# Computed minimum direct gaps across crystals of space group P3m1

Below are 9 crystals of space group P3m1 with their minimum direct gaps, as calculated in GPAW with SCAN. The crystal structures had been relaxed with PBE+D3(BJ) before these calculations. Keep in mind that the mean atomic mass is worked out from the formula alone.

| crystal | mean atomic mass (u) | minimum direct gap (eV) |
|---|---|---|
| W4Se5S3 | 102.2 | 1.27 |
| ZrSeS | 67.4 | 1.53 |
| Sn3SeS5 | 66.2 | 1.52 |
| Hf2Sn2SeS7 | 74.8 | 1.39 |
| WMoSe2S2 | 83.6 | 1.51 |
| Mo2SeS3 | 61.2 | 1.37 |
| Al4TeSe2S | 53.2 | 1.83 |
| WMoTeSe3 | 107.4 | 0.97 |
| W4TeSe7 | 118.0 | 1.17 |

The minimum direct gap ranges from 0.97 eV for WMoTeSe3 up to 1.83 eV for Al4TeSe2S. There is a rough trend that the mean atomic mass is lower where the minimum direct gap is larger. ZrSeS and Mo2SeS3 do not follow this. The minimum direct gap of ZrSeS is larger (1.53 eV versus 1.37 eV), but its mean atomic mass of 67.4 u is higher than the 61.2 u of Mo2SeS3.